Minimum optical phonon frequency, mean nearest-neighbour distance, density and maximum zone-centre phonon frequency without LO shift calculated for crystals of space group P-3m1

I calculated the minimum optical phonon frequency, mean nearest-neighbour distance, density and maximum zone-centre phonon frequency without LO shift of 12 crystals of space group P-3m1 with r2SCAN, using VASP, and collected the results in the following table.

```
crystal     min. optical phonon at Γ (cm⁻¹)  mean nearest-neighbour distance (Å)  density (g/cm³)  max. phonon at Γ, no LO shift (cm⁻¹)
MgPb2TeSe2                            48.14                                 2.99             7.13                                   214
Sr2CaS3                               92.33                                 2.95             3.30                                   293
CaMg2Sb2                              79.76                                 2.93             3.87                                   252
Mg3As2                               113.10                                 2.66             3.51                                   293
KIrS2                                102.94                                 2.60             6.01                                   347
Al3Cu2                               131.82                                 2.46             4.76                                   361
Sc3C2I                                69.31                                 2.44             4.62                                   586
Y3Sc2InN6                             77.59                                 2.35             5.80                                   611
Gd2O3                                104.05                                 2.31             8.47                                   475
Sc2Al3InN6                            97.38                                 2.12             5.09                                   759
YScAl2O6                             127.17                                 1.92             4.26                                   838
SiC                                  166.85                                 1.82             3.13                                   928
```

MgPb2TeSe2 had the largest mean nearest-neighbour distance of all the crystals, 2.99 Å, whereas the mean nearest-neighbour distance of SiC was the smallest, 1.82 Å. When the crystals were compared, those with a higher maximum zone-centre phonon frequency without LO shift mostly had a smaller mean nearest-neighbour distance. An exception to this was Sr2CaS3: its maximum zone-centre phonon frequency without LO shift (293 cm⁻¹) was higher than that of CaMg2Sb2 (252 cm⁻¹), but its mean nearest-neighbour distance (2.95 Å) was larger than that of CaMg2Sb2 (2.93 Å).